This section reports calculated outward shift of the neighbours, maximum shift of a host atom and defect formation energy for 6 nitrogen vacancies. All values were obtained with PBEsol as implemented in VASP.

\begin{tabular}{lrrrrr}
\hline
crystal & crystal structure & defect & mean outward shift of neighbours (Å) & max. shift of a host atom (Å) & defect formation energy (eV) \\
\hline
HfTi2N3 & I4/mmm & N vacancy (next to 4 Hf and 2 Ti), cell of 29 atoms & 0.030 & 0.05 & 3.4 \\
Ti2NO & R-3m & N vacancy, cell of 27 atoms & 0.005 & 0.05 & 3.9 \\
Ta2W2MoN5 & P3m1 & N vacancy (site 4 of 5), cell of 39 atoms & -0.009 & 0.12 & 2.0 \\
GaIn5N6 & P3m1 & N vacancy (site 6 of 6), cell of 35 atoms & -0.052 & 0.15 & 1.8 \\
Sc2AlInN4 & Pmm2 & N vacancy (site 1 of 4), cell of 31 atoms & 0.018 & 0.32 & 2.6 \\
B2PN & R3m & N vacancy, cell of 27 atoms & -0.380 & 1.68 & 2.2 \\
\hline
\end{tabular}

At the two ends of the range in outward shift of the neighbours are the N vacancy in B2PN, with -0.380 Å, and the N vacancy in HfTi2N3, with 0.030 Å. As a rule, the crystals whose defect formation energy is higher are also those whose outward shift of the neighbours is larger. The tendency is not without exceptions. The tendency does not hold for the N vacancy in Ti2NO and the N vacancy in HfTi2N3: with 3.9 eV the defect formation energy of the N vacancy in Ti2NO is higher than the 3.4 eV of the N vacancy in HfTi2N3, while the outward shift of the neighbours of the N vacancy in Ti2NO, 0.005 Å, is smaller than that of the N vacancy in HfTi2N3, 0.030 Å.